## The band gap and surface energy of films that contain indium

The 7 films that contain indium in the table below were calculated with PBEsol in VASP 6.6.1, and for each we give the band gap and surface energy.

\begin{tabular}{lrrrr}
\hline
crystal & crystal structure & film & band gap (eV) & surface energy (J/m²) \\
\hline
Sc3In2N5(100) & C2/m & 13.8 Å & 0.00 & 2.5 \\
AlInBAs3(100) & Imm2 & 5.7 Å & 0.00 & 0.7 \\
SrIn2Pt(001) & Cmcm & 11.8 Å & 0.00 & 1.0 \\
Ga2InSb2P(100) & I-4m2 & 6.4 Å & 0.00 & 0.5 \\
InN(001) & rock salt & 11.6 Å & 0.00 & 0.9 \\
AlIn2BN4(100) & I-4 & 6.8 Å & 0.00 & 2.3 \\
ScInN2(11-20) & R-3m & 6.5 Å & 0.40 & 2.1 \\
\hline
\end{tabular}

The band gap and the surface energy vary largely independently of each other across the table. The surface energy ranges from 0.5 J/m² for Ga2InSb2P(100) to 2.5 J/m² for Sc3In2N5(100). The mean surface energy is 1.9 J/m² among the 4 entries that contain nitrogen and 0.7 J/m² among those that do not.